Summary of density and lattice parameter a in crystals with the cubic Laves structure

Using SevenNet 0.13.0 with SevenNet-l3i5, we computed density and lattice parameter a for 9 crystals with the cubic Laves structure. The values follow.

```
crystal,density (g/cm³),a (Å)
ScCo2,6.64,6.882
HfW2,16.36,7.627
MgZn2,5.09,7.396
ScNi2,6.57,6.898
HfMo2,11.27,7.585
ZrZn2,7.23,7.415
ScIr2,14.01,7.412
Hf2Cu,10.76,8.037
MgCu2,5.80,7.026
```

With 16.36 g/cm³, HfW2 tops the table in density. At the bottom is MgZn2, with 5.09 g/cm³. Crystals whose density is higher tend to have a larger lattice parameter a as well. Compared with MgZn2, ScCo2 has a higher density (6.64 g/cm³, 5.09 g/cm³) and still a smaller lattice parameter a (6.882 Å, 7.396 Å). Averaged over the 3 crystals that contain hafnium, the density is 12.80 g/cm³. For the rest it is 7.56 g/cm³.